We calculated the band gap and effective electron mass of 8 crystals with the cubic perovskite structure that contain oxygen with PBEsol, using FLEUR MaX-R8.1, and the results are given below. The geometries used here came from an earlier relaxation with PBE.

```
crystal  band gap (eV)  electron mass (mₑ)
LaAlO3             3.4                0.56
BaZrO3             3.1                0.50
SrZrO3             3.2                0.50
SrHfO3             3.7                0.47
YAlO3              2.8                0.46
TiGeO3             1.9                0.28
PbZrO3             2.2                0.27
CaSnO3             1.3                0.20
```

As a tendency, crystals with a larger effective electron mass also showed a larger band gap. BaZrO3 and SrHfO3 went against this. BaZrO3 had the larger effective electron mass, 0.50 mₑ against 0.47 mₑ, but its band gap, 3.1 eV, was smaller than the 3.7 eV of SrHfO3. The band gap ranged from 1.3 eV for CaSnO3 to 3.7 eV for SrHfO3. Measured band gaps are usually larger than those obtained with PBEsol.